**Crystals that contain aluminium: Fermi velocity and density of states near the Fermi level**

For 13 crystals that contain aluminium, the Fermi velocity and density of states near the Fermi level were computed with LDA, using ABINIT. The results are given in the table. Structural relaxation was done beforehand with PBE. The mean atomic mass is included for reference. It is fixed by the formula, not computed.

\begin{tabular}{lrrr}
\hline
crystal & mean Fermi velocity (×10⁵ m/s) & DOS within 0.2 eV of the Fermi level (states/eV per atom) & mean atomic mass (u) \\
\hline
TiAl (WC type) & 2.9 & 1.3 & 37.4 \\
TiAl (R-3m) & 2.8 & 1.1 & 37.4 \\
TiAl (P4/mmm) & 3.6 & 0.9 & 37.4 \\
TaAl (R-3m) & 4.7 & 0.7 & 104.0 \\
AlCoCu2 (P2/m) & 3.7 & 0.6 & 53.3 \\
AlMo (Cmmm) & 6.2 & 0.6 & 61.5 \\
Al2Pb (Immm) & 12.0 & 0.5 & 87.1 \\
NbAl (Cmmm) & 5.1 & 0.5 & 59.9 \\
AlNi2Sb (P4mm) & 5.0 & 0.4 & 66.5 \\
Al2Ga (Immm) & 13.2 & 0.4 & 41.2 \\
LiAl2Rh (Heusler) & 8.1 & 0.4 & 41.0 \\
TaAl (Cmmm) & 5.6 & 0.4 & 104.0 \\
AlCu (CsCl type) & 9.2 & 0.3 & 45.3 \\
\hline
\end{tabular}

Crystals with a higher density of states near the Fermi level mostly have a lower Fermi velocity, though this is a tendency and not a strict rule. Compare AlMo with AlNi2Sb. Although AlMo has the higher density of states near the Fermi level (0.6 states/eV per atom versus 0.4 states/eV per atom), its Fermi velocity of 6.2 ×10⁵ m/s is higher than the 5.0 ×10⁵ m/s of AlNi2Sb. Averaged over the 3 crystals that contain titanium, the density of states near the Fermi level is 1.1 states/eV per atom. For the remaining crystals the mean is 0.5 states/eV per atom.